Work function and density of states near the Fermi level of films that contain oxygen

We calculated the work function and density of states near the Fermi level of 10 films that contain oxygen with PBEsol, using CP2K, and collect the values below. Before these calculations, all structures were relaxed with a different method, r2SCAN.

```
crystal,crystal structure,film,work function (eV),DOS within 0.2 eV of the Fermi level (states/eV per atom)
Ba2PdO3(001),Immm,13.2 Å,2.25,0.15
Sr2VO4(001),I4/mmm,6.3 Å,1.78,0.40
NbO2(100),C2/m,12.2 Å,2.87,0.40
TaMoO4(100),Cmmm,10.4 Å,4.32,0.44
Zr3O2(10-11),R-3c,13.8 Å,3.00,0.49
Ba2IrO4(001),I4/mmm,6.6 Å,2.07,0.54
InAuO2(10-10),R-3m,5.7 Å,5.77,0.67
AuO(001),C2/c,10.2 Å,5.87,0.73
Pt3O4(111),Pm-3n,6.4 Å,5.55,0.84
TiRuO4(100),P-42_1m,4.6 Å,6.12,1.10
```

Of all entries, TiRuO4(100) has the highest density of states near the Fermi level, 1.10 states/eV per atom, and Ba2PdO3(001) the lowest, 0.15 states/eV per atom. Crystals with a higher density of states near the Fermi level mostly have a larger work function as well. Compare Ba2IrO4(001) and NbO2(100): the density of states near the Fermi level is 0.54 states/eV per atom for Ba2IrO4(001) and 0.40 states/eV per atom for NbO2(100), while the work function is 2.07 eV and 2.87 eV. Against the tendency, the work function of Ba2IrO4(001) is smaller.